The table lists the mean nearest-neighbour distance, effective electron mass and minimum optical phonon frequency of 7 crystals of three elements. All values were calculated with PBEsol in the unnamed plane-wave code.

```
crystal                    mean nearest-neighbour distance (Å)  electron mass (mₑ)  min. optical phonon at Γ (cm⁻¹)
MgZnO2 (R3m)                                              1.97                0.24                            115.7
Sc4In3N7 (C2/m)                                           2.23                0.52                            115.2
Tl3BiSe3 (R3m)                                            2.87                0.39                             29.7
GaAlN2 (Pmc2_1)                                           1.90                0.24                            140.1
SrZrO3 (cubic perovskite)                                 2.24                0.49                            -84.5
NaBiO3 (C2/m)                                             2.17                0.37                             94.8
ZrCdN2 (P3m1)                                             2.18                0.26                             72.2
```

GaAlN2 has the highest minimum optical phonon frequency, at 140.1 cm⁻¹, and SrZrO3 the lowest, at -84.5 cm⁻¹. Where the mean nearest-neighbour distance is larger, the minimum optical phonon frequency is usually lower. An exception is Sc4In3N7. Its mean nearest-neighbour distance is larger than that of NaBiO3 (2.23 Å against 2.17 Å), but its minimum optical phonon frequency is higher: 115.2 cm⁻¹ against 94.8 cm⁻¹. Negative values in the table denote imaginary phonon frequencies. An imaginary frequency shows that the structure is not stable in this form.